On the density of states near the Fermi level, distance to the site's neighbours and change in volume per atom of hafnium-doped crystals

For 16 hafnium-doped crystals, the density of states near the Fermi level, distance to the site's neighbours and change in volume per atom were calculated with HSE06 using the unnamed code, and the results are gathered in the following table.

| crystal | crystal structure | defect | DOS within 0.4 eV of the Fermi level (states/eV per atom) | mean distance to neighbours (Å) | change in volume (%) |
|---|---|---|---|---|---|
| ScInCu | P6_3/mmc | Hf-doped, cell of 36 atoms | 0.535 | 3.055 | −0.226 |
| TiAl3 | Cu3Au type | Hf-doped, cell of 32 atoms | 0.435 | 2.843 | 1.178 |
| Ta2Ni3 | P4/nmm | Hf-doped, cell of 40 atoms | 0.323 | 2.636 | 0.571 |
| Pd | fcc | Hf-doped, cell of 27 atoms | 1.138 | 2.755 | 1.095 |
| TiPt3 | P6_3/mmc | Hf-doped, cell of 32 atoms | 0.223 | 2.796 | 0.943 |
| NbCr2 | cubic Laves | Hf-doped, cell of 24 atoms | 0.593 | 2.895 | 0.831 |
| W2B | I4/mcm | Hf-doped, cell of 24 atoms | 0.392 | 2.796 | 1.389 |
| Nb4Al3 | P6/mmm | Hf-doped, cell of 28 atoms | 0.600 | 3.075 | 0.869 |
| Au | fcc | Hf-doped, cell of 27 atoms | 0.294 | 2.901 | 0.688 |
| Ti5Si3 | P6_3/mcm | Hf-doped, cell of 48 atoms | 0.416 | 2.663 | 0.964 |
| TiIr3 | Cu3Au type | Hf-doped, cell of 32 atoms | 0.534 | 2.758 | 0.995 |
| MoN | P6_3/mmc | Hf-doped, cell of 72 atoms | 0.290 | 2.228 | 0.513 |
| Sc2C | CdI2 type | Hf-doped, cell of 27 atoms | 0.566 | 2.215 | −0.573 |
| NbIr | P4/mmm | Hf-doped, cell of 32 atoms | 0.649 | 2.861 | 0.685 |
| Zr6In2Co | P-62m | Hf-doped, cell of 27 atoms | 0.864 | 3.217 | −0.147 |
| Ti5Sn3 | P6_3/mcm | Hf-doped, cell of 32 atoms | 0.508 | 3.220 | 0.739 |

The largest change in volume per atom in the table is found for Hf-doped W2B, namely 1.389 %, and the smallest for Hf-doped Sc2C, namely −0.573 %. No clear relation between the density of states near the Fermi level and the change in volume per atom emerges from these results. A close match in density of states near the Fermi level does not guarantee a similar change in volume per atom: Hf-doped ScInCu and Hf-doped TiIr3, with 0.535 states/eV per atom and 0.534 states/eV per atom, have a change in volume per atom of −0.226 % and 0.995 % respectively.